Each of the 16 crystals that contain germanium in the table was calculated with MACE-MPA-0 in MACE 0.3.16, and the rows give the resulting formation energy, density, mean nearest-neighbour distance and maximum zone-centre phonon frequency without LO shift.

```
crystal            formation energy (eV/atom)  density (g/cm³)  mean nearest-neighbour distance (Å)  max. phonon at Γ, no LO shift (cm⁻¹)
ZrSi2GeO8 (I-4m2)                       -2.59             4.60                               1.7093                               1041.98
Si2Ge3PbN8 (Pm)                         -0.19             5.50                               1.8187                                828.25
ZrHfGe2O8 (Amm2)                        -2.47             6.87                               1.9459                                775.96
GeSnC3 (R3m)                             0.98             5.96                               1.9281                                747.05
Ca2GeO4 (P2_1/c)                        -2.71             3.45                               1.9349                                734.67
Si2GeSnC2 (Imm2)                         0.18             4.93                               2.0737                                680.04
ZrGeO4 (Pmc2_1)                         -2.51             5.22                               1.9497                                674.49
Sr2RuGeO6 (I4/m)                        -2.10             6.10                               2.0690                                673.31
Sc4GeO8 (C2/m)                          -3.17             3.94                               1.9876                                665.72
Ta4GeSnC4 (Imm2)                         0.29             9.83                               2.1239                                540.16
Pt4Si3Ge (Pm)                           -0.64            12.50                               2.4396                                364.34
NiRuSiGe (Pm)                           -0.42             7.90                               2.3912                                350.87
HfTaCo4Ge4 (Cmmm)                       -0.24            10.40                               2.4109                                341.06
PdRuGe (P6_3/mmc)                       -0.13            10.88                               2.5478                                247.64
ZrTa2Ge3 (P-3m1)                        -0.23             9.97                               2.6380                                225.12
CdAu2GeTe4 (Amm2)                       -0.14             6.78                               2.7462                                151.85
```

No crystal here exceeds CdAu2GeTe4 in mean nearest-neighbour distance, which reaches 2.7462 Å, and none falls below ZrSi2GeO8, which comes to 1.7093 Å. Crystals with a higher maximum zone-centre phonon frequency without LO shift tend to have a smaller mean nearest-neighbour distance. The maximum zone-centre phonon frequency without LO shift of Si2GeSnC2 is higher than that of Sc4GeO8, 680.04 cm⁻¹ compared with 665.72 cm⁻¹, and still its mean nearest-neighbour distance is larger: 2.0737 Å for Si2GeSnC2, 1.9876 Å for Sc4GeO8.